**Table: formation energy, minimum direct gap and density of crystals of three elements**

The following table covers 12 crystals of three elements. It shows their calculated formation energy, minimum direct gap and density, obtained with WC in GPAW. Unlike the other columns, the mean atomic mass was not computed. It is simply read off from the formula.

```
crystal  structure  formation energy (eV/atom)  minimum direct gap (eV)  density (g/cm³)  mean atomic mass (u)
YGaN2         R-3m                      −0.922                     1.90            6.552                  46.7
ZrSiO4       F-43m                      −3.015                     5.15            2.172                  30.6
MgZnO2      Pmn2_1                      −2.071                     1.78            4.266                  30.4
HfSi3C4       Amm2                      −0.036                     1.62            5.495                  38.8
TaAlFe2    Heusler                      −0.488                     0.30           10.501                  79.9
LuAgS2        R-3m                      −1.281                     2.14            7.272                  86.7
AlAgS2         R3m                      −0.724                     1.70            4.569                  49.7
HfSi5N8      F-43m                      −1.013                     3.34            5.541                  30.8
MgZnO2        R-3m                      −2.075                     2.91            5.293                  30.4
TiSi3C4       Amm2                      −0.119                     1.63            3.394                  22.5
RuTeSe      Pmn2_1                      −0.405                     1.13            8.408                 102.5
YAl2N3       P-3m1                      −1.289                     1.41            4.968                  30.8
```

Of all the crystals here, HfSi3C4 has the highest formation energy, with −0.036 eV/atom. The lowest formation energy is found for ZrSiO4, with −3.015 eV/atom. Compare the columns for formation energy and minimum direct gap. Where the formation energy is higher, the minimum direct gap is mostly smaller. The tendency does not hold everywhere. Take YGaN2 and YAl2N3. The formation energy of YGaN2 is −0.922 eV/atom and that of YAl2N3 is −1.289 eV/atom, so YGaN2 has the higher formation energy. Even so, the minimum direct gap of YGaN2 is larger than that of YAl2N3, 1.90 eV compared with 1.41 eV.